Crystals of three elements: calculated volume per atom and density

The volume per atom and density shown in the table for 12 crystals of three elements are not measured but computed, using CHGNet 0.3.0+D3(BJ) as implemented in the chgnet package. Unlike the other columns, the mean atomic mass is not computed from the calculations. It is fixed by the formula alone.

\begin{tabular}{lrrrr}
\hline
crystal & structure & volume per atom (Å³) & density (g/cm³) & mean atomic mass (u) \\
\hline
In4Se3S & R3m & 28.3 & 5.35 & 91.03 \\
TiCl2F2 & Cmmm & 23.1 & 2.26 & 31.35 \\
ZrHf2S6 & P-3m1 & 22.2 & 5.33 & 71.17 \\
Ga4SbP3 & Amm2 & 21.8 & 4.70 & 61.70 \\
GaCuS2 & I-42d & 18.2 & 4.51 & 49.35 \\
Li5BrCl4 & Immm & 16.8 & 2.54 & 25.64 \\
CdSnO2 & P4mm & 15.8 & 6.91 & 65.78 \\
MgBe2P2 & P-3m1 & 13.8 & 2.52 & 20.86 \\
Ce2HfO6 & P-3m1 & 12.5 & 8.21 & 61.64 \\
CaH2O2 & P-3m1 & 10.6 & 2.33 & 14.82 \\
H4NF & P6\_3mc & 10.0 & 1.03 & 6.17 \\
GaAlN2 & P4/mmm & 8.9 & 5.81 & 31.18 \\
\hline
\end{tabular}

Of all the crystals in the table, Ce2HfO6 has the highest density, at 8.21 g/cm³, whereas H4NF has the lowest density, at 1.03 g/cm³. The table suggests that the mean atomic mass follows the density in the same direction, so that a higher density generally goes along with a higher mean atomic mass. A counterexample is provided by Ce2HfO6, whose density of 8.21 g/cm³ is higher than the 5.35 g/cm³ of In4Se3S, while its mean atomic mass (61.64 u) is nevertheless lower than the 91.03 u of In4Se3S. One might expect the heavier atoms of In4Se3S to make it the denser crystal, but In4Se3S is in fact less dense than Ce2HfO6. Each of its atoms occupies more space, 28.3 Å³ compared with 12.5 Å³, and because density is mean atomic mass over volume per atom, this larger volume outweighs the greater mass. Grouping the table in two, the 3 crystals that contain oxygen reach a mean density of 5.82 g/cm³, and the other crystals one of 3.78 g/cm³.